# Results for elemental crystals: density of states near the Fermi level and Fermi velocity

For 14 elemental crystals, the density of states near the Fermi level and Fermi velocity were calculated with optB88-vdW. The calculations were performed with VASP 6.6.1, and the results are collected in the table.

```
crystal  structure  DOS within 0.2 eV of the Fermi level (states/eV per atom)  mean Fermi velocity (×10⁵ m/s)
Ag             hcp                                                      0.279                          13.777
Cu             fcc                                                      0.296                          11.183
Cu             hcp                                                      0.324                           9.882
Li             hcp                                                      0.490                           7.836
Sn        I4_1/amd                                                      0.510                          12.037
Pt             bcc                                                      1.017                           6.559
Zr             hcp                                                      1.142                           3.200
Co             fcc                                                      1.195                           3.621
Ca             fcc                                                      1.231                           3.334
Ir             hcp                                                      1.259                           5.031
Co          I4/mmm                                                      1.323                           3.432
Nb             fcc                                                      1.549                           4.999
Pt             hcp                                                      1.978                           3.602
Pd             fcc                                                      2.204                           2.793
```

Where the Fermi velocity is higher, the density of states near the Fermi level is mostly lower. Counter to this tendency, the density of states near the Fermi level of Nb (1.549 states/eV per atom) is higher than that of Zr (1.142 states/eV per atom), even though the Fermi velocity of Nb is higher (4.999 ×10⁵ m/s vs 3.200 ×10⁵ m/s). Comparable values of the Fermi velocity are obtained for Co (fcc) and Pt (hcp) (3.621 ×10⁵ m/s and 3.602 ×10⁵ m/s). Their densities of states near the Fermi level, however, are clearly different: 1.195 states/eV per atom for Co (fcc) and 1.978 states/eV per atom for Pt (hcp). The density of states near the Fermi level is highest for Pd (2.204 states/eV per atom) and lowest for Ag (0.279 states/eV per atom).